For 17 crystals of space group C2/m, the table gives the volume per atom and density as calculated with PBE+D3(BJ). The calculations were run in VASP 6.6.1. The mean atomic mass follows from the formula of each crystal, so it is known before any calculation is run.

```json
[
  {"crystal": "WS2", "volume per atom (Å³)": 17, "mean atomic mass (u)": 82.7, "density (g/cm³)": 8},
  {"crystal": "HgC2S2N2", "volume per atom (Å³)": 20, "mean atomic mass (u)": 45.2, "density (g/cm³)": 4},
  {"crystal": "InSe", "volume per atom (Å³)": 26, "mean atomic mass (u)": 96.9, "density (g/cm³)": 6},
  {"crystal": "BC", "volume per atom (Å³)": 8, "mean atomic mass (u)": 11.4, "density (g/cm³)": 2},
  {"crystal": "Hg", "volume per atom (Å³)": 26, "mean atomic mass (u)": 200.6, "density (g/cm³)": 13},
  {"crystal": "Mg2C3", "volume per atom (Å³)": 11, "mean atomic mass (u)": 16.9, "density (g/cm³)": 3},
  {"crystal": "I", "volume per atom (Å³)": 40, "mean atomic mass (u)": 126.9, "density (g/cm³)": 5},
  {"crystal": "NbTe2", "volume per atom (Å³)": 25, "mean atomic mass (u)": 116.0, "density (g/cm³)": 8},
  {"crystal": "Sb", "volume per atom (Å³)": 28, "mean atomic mass (u)": 121.8, "density (g/cm³)": 7},
  {"crystal": "Cs", "volume per atom (Å³)": 121, "mean atomic mass (u)": 132.9, "density (g/cm³)": 2},
  {"crystal": "Na", "volume per atom (Å³)": 34, "mean atomic mass (u)": 23.0, "density (g/cm³)": 1},
  {"crystal": "PtS2", "volume per atom (Å³)": 19, "mean atomic mass (u)": 86.4, "density (g/cm³)": 7},
  {"crystal": "BN", "volume per atom (Å³)": 9, "mean atomic mass (u)": 12.4, "density (g/cm³)": 2},
  {"crystal": "Sc", "volume per atom (Å³)": 23, "mean atomic mass (u)": 45.0, "density (g/cm³)": 3},
  {"crystal": "C", "volume per atom (Å³)": 9, "mean atomic mass (u)": 12.0, "density (g/cm³)": 2},
  {"crystal": "Ga2O3", "volume per atom (Å³)": 11, "mean atomic mass (u)": 37.5, "density (g/cm³)": 6},
  {"crystal": "NaI4", "volume per atom (Å³)": 40, "mean atomic mass (u)": 106.1, "density (g/cm³)": 4}
]
```

Across most of the table, the crystals with a larger volume per atom are also the ones with a higher mean atomic mass. PtS2 and Na are one counterexample. The volume per atom of Na (34 Å³) is larger than that of PtS2 (19 Å³), but the mean atomic mass of Na (23.0 u) is lower than that of PtS2 (86.4 u). Looking at the volume per atom column, Cs comes out on top with 121 Å³ and BC at the bottom with 8 Å³.